## Crystals with the half-Heusler structure: lattice parameters a

Below are the lattice parameters a of 10 crystals with the half-Heusler structure. They were calculated with LAK. The program was VASP 6.6.1. The formula of each crystal gives its mean atomic mass. No calculation is involved in that value.

\begin{tabular}{lrr}
\hline
crystal & a (Å) & mean atomic mass (u) \\
\hline
LiAlSi & 5.92 & 20.7 \\
MgCuN & 5.14 & 34.0 \\
LiGaSi & 5.91 & 34.9 \\
SrHF & 5.84 & 35.9 \\
MgAgN & 5.54 & 48.7 \\
MgCuSb & 6.26 & 69.9 \\
ZrAlAu & 6.35 & 105.1 \\
TaRuAs & 6.00 & 119.0 \\
HfPdSn & 6.41 & 134.5 \\
LuPtSb & 6.57 & 163.9 \\
\hline
\end{tabular}

- The largest lattice parameter a belongs to LuPtSb. The smallest lattice parameter a belongs to MgCuN.
- Where the mean atomic mass is higher, the lattice parameter a is usually larger too.
- MgAgN and LiAlSi form an exception. MgAgN has the higher mean atomic mass of the two, with 48.7 u against 20.7 u. Its lattice parameter a, however, is smaller, with 5.54 Å against 5.92 Å.